Calculations with PBEsol in Quantum ESPRESSO gave the maximum gap near the Fermi level, outward shift of the neighbours and maximum shift of a host atom of the 6 point defects in crystals that contain indium listed here.

| crystal | crystal structure | defect | max. gap near the Fermi level (eV) | mean outward shift of neighbours (Å) | max. shift of a host atom (Å) |
|---|---|---|---|---|---|
| YScGaInN4 | P2/m | In-on-Sc antisite, cell of 32 atoms | 0.299 | 0.05 | 0.1 |
| InTlS2 | R-3m | S vacancy, cell of 27 atoms | 0.410 | −0.04 | 0.2 |
| InAs | wurtzite | As vacancy, +2% biaxial strain in the (0001) plane, cell of 35 atoms | 0.370 | −0.18 | 0.7 |
| AlInP2 | P-4m2 | In vacancy, −1% biaxial strain in the (001) plane, cell of 31 atoms | 1.138 | −0.32 | 0.4 |
| YInTeSe | R3m | Te vacancy, cell of 27 atoms | 0.693 | −0.48 | 1.0 |
| TiInF4 | P-43m | Ti-on-In antisite, cell of 24 atoms | 3.510 | −0.56 | 0.6 |

Of all entries, the outward shift of the neighbours of the In-on-Sc antisite in YScGaInN4 was largest (0.05 Å), and that of the Ti-on-In antisite in TiInF4 was smallest (−0.56 Å). A larger outward shift of the neighbours generally went together with a smaller maximum gap near the Fermi level. One exception was the S vacancy in InTlS2: its outward shift of the neighbours was larger than that of the As vacancy in InAs (−0.04 Å against −0.18 Å), yet its maximum gap near the Fermi level was larger (0.410 eV against 0.370 eV).